### A comparison of formation energy, density and mean nearest-neighbour distance among crystals that contain copper

Here we give the formation energy, density and mean nearest-neighbour distance for 10 crystals that contain copper. These are calculated values, obtained with PBE in GPAW. Mean atomic masses were not computed in this study but derived from the formulas.

| crystal | structure | mean atomic mass (u) | formation energy (eV/atom) | density (g/cm³) | mean nearest-neighbour distance (Å) |
|---|---|---|---|---|---|
| AlCuS2 | P6_3/mmc | 39 | −0.72 | 3.38 | 2.2260 |
| ZnCo4CuS8 | F-43m | 44 | −0.47 | 4.71 | 2.2689 |
| CoNi2Cu3P3 | Amm2 | 51 | −0.25 | 7.10 | 2.3029 |
| ScCr2CuS4 | P4/mmm | 43 | −0.64 | 4.26 | 2.3398 |
| In2Cu2Te2SeS | P1 | 90 | −0.36 | 5.54 | 2.4683 |
| NiCuRu | I4mm | 74 | 0.17 | 10.01 | 2.5461 |
| InCuTe2 | P3m1 | 108 | −0.23 | 5.79 | 2.6696 |
| MgCuSbBr | P4/mmm | 72 | −0.21 | 5.14 | 2.6757 |
| LiCuAu | Imma | 89 | −0.27 | 8.90 | 2.6801 |
| CuAgPtSn | F-43m | 121 | −0.11 | 11.98 | 2.7950 |

- Sorting the table by formation energy shows the density mostly increasing along with it.
- The trend has exceptions. MgCuSbBr has a higher formation energy than LiCuAu (−0.21 eV/atom against −0.27 eV/atom), yet its density, 5.14 g/cm³, is lower than that of LiCuAu, 8.90 g/cm³.
- The highest formation energy in the table, 0.17 eV/atom, is found for NiCuRu. At the other end, AlCuS2 has the lowest formation energy, −0.72 eV/atom.
- For the other crystals the mean formation energy is −0.15 eV/atom, whereas the 4 crystals that contain sulfur average −0.55 eV/atom.